The maximum atomic spin moment and maximum gap near the Fermi level of point defects in crystals that contain zinc

What follows is a table of maximum atomic spin moment and maximum gap near the Fermi level for 9 point defects in crystals that contain zinc, all of it calculated with r2SCAN+rVV10 in VASP. The atomic positions and cells had been relaxed with PBEsol before I ran these calculations.

```
crystal,crystal structure,defect,max. spin moment of an atom (μB),max. gap near the Fermi level (eV)
MgZn3O4,Pm,"Cu-doped, cell of 32 atoms",0.65,0.5
Zn3CdSeS3,R3m,"Bi-doped, cell of 32 atoms",0.40,1.5
La2ZnNiO6,R-3,"La-on-Ni antisite, cell of 40 atoms",0.09,0.5
ZnCl2,I-42d,"Au-doped, cell of 30 atoms",0.44,2.2
Zn2Al3GaO8,R-3m,"Zn vacancy, cell of 27 atoms",0.43,3.9
Mg6ZnCdO8,P4/mmm,"As-doped, cell of 32 atoms",0.28,1.3
Mg2Zn3O5,R3m,11.1% Mn,4.40,0.6
MgZnSiO4,Imma,"Cu-doped, cell of 28 atoms",0.68,2.4
Zn3SeS2,R3,"In-doped, cell of 24 atoms",0.26,1.5
```

Mg2Zn3O5 with 11.1% Mn has the largest maximum atomic spin moment here (4.40 μB), while the La-on-Ni antisite in La2ZnNiO6 sits at the other end with 0.09 μB. I looked for a link between the maximum atomic spin moment and the maximum gap near the Fermi level in these crystals and did not find a clear one. On average, the maximum atomic spin moment is 1.50 μB for the 4 crystals that contain magnesium and 0.32 μB for the rest.